Band gap and mean nearest-neighbour distance of crystals of space group P2, a worked exercise

The band gap and mean nearest-neighbour distance of 9 crystals of space group P2 appear in the table that follows. They come from calculations with PBEsol, carried out in VASP 6.6.1.

| crystal | band gap (eV) | mean nearest-neighbour distance (Å) |
|---|---|---|
| K6BiSbO8 | 1.15 | 2.2563 |
| ZrHf2GeO8 | 3.82 | 1.9725 |
| Ti2Al5Ni | 0.00 | 2.6684 |
| Hf2WGeO8 | 0.81 | 1.9642 |
| ZrTaNbSi6 | 0.00 | 2.5907 |
| Na6BiSbO8 | 1.34 | 2.1434 |
| ZnAgAuGeTe4 | 0.00 | 2.6511 |
| Li6BiSbO8 | 1.98 | 2.0344 |
| Li6BiAsO8 | 1.99 | 1.9608 |

Looking down the mean nearest-neighbour distance column, the values run from 1.9608 Å for Li6BiAsO8 up to 2.6684 Å for Ti2Al5Ni. The band gap and the mean nearest-neighbour distance broadly move in opposite directions: the crystals with a larger band gap are, for the most part, those with a smaller mean nearest-neighbour distance. Compare Na6BiSbO8 with Hf2WGeO8. The band gap of Na6BiSbO8 is larger (1.34 eV against 0.81 eV), while its mean nearest-neighbour distance is larger (2.1434 Å against 1.9642 Å).